Crystals of space group I-4, with computed band gaps

Calculations with PW91 in FLEUR were carried out for 7 crystals of space group I-4, and the resulting band gaps are tabulated below. The geometries were taken from an earlier relaxation carried out with PBE. No calculation is needed for the mean atomic mass, which is determined by the formula of each crystal.

| crystal | band gap (eV) | mean atomic mass (u) |
|---|---|---|
| ZnGa2Se4 | 1.354 | 74.4 |
| LiAlSi2N4 | 3.337 | 18.3 |
| ZnIn2Se4 | 0.943 | 87.3 |
| CaLa4CdSe8 | 1.266 | 95.7 |
| AlAgSi2N4 | 1.719 | 30.9 |
| CaLa4HgSe8 | 0.434 | 102.0 |
| AlIn4Sb5 | 0.000 | 109.5 |

On the whole, a larger band gap is accompanied by a lower mean atomic mass, though some exceptions occur. An exception to this is found in CaLa4CdSe8 and ZnIn2Se4. The band gap of CaLa4CdSe8 is larger (1.266 eV against 0.943 eV), yet its mean atomic mass is higher, at 95.7 u compared with 87.3 u. Of the crystals listed, LiAlSi2N4 has the largest band gap (3.337 eV), while AlIn4Sb5 has the smallest band gap (0.000 eV).